Here you will find 10 crystals that contain cobalt, each with its net spin moment per atom and density of states near the Fermi level as calculated in VASP at the LDA level.

| crystal | structure | net moment per atom (μB) | DOS within 0.2 eV of the Fermi level (states/eV per atom) |
|---|---|---|---|
| CoNi2Cu | Cmmm | 0.605 | 1.28 |
| CoGeBi2O6 | R3 | 0.300 | 0.62 |
| CoNi2O3 | Immm | 0.098 | 1.15 |
| CoPt | R-3m | 1.022 | 1.08 |
| Co2IBr3 | P-6m2 | 0.409 | 1.63 |
| Mn2Co4SiSb | R-3m | 1.174 | 0.82 |
| Co5IrW2 | Amm2 | 0.000 | 0.92 |
| Co5Pd2Pt | P3m1 | 1.088 | 0.97 |
| FeCoNiPt | P2/m | 1.276 | 1.01 |
| ErV2CoH6 | Amm2 | 0.232 | 1.44 |

Knowing the net spin moment per atom of a crystal in this table tells you little about its density of states near the Fermi level. Looking at the density of states near the Fermi level, CoGeBi2O6 is at the low end of the table with 0.62 states/eV per atom and Co2IBr3 at the high end with 1.63 states/eV per atom. Calculations of this kind do not show whether all of these crystals can actually be made, and some of them exist only on paper.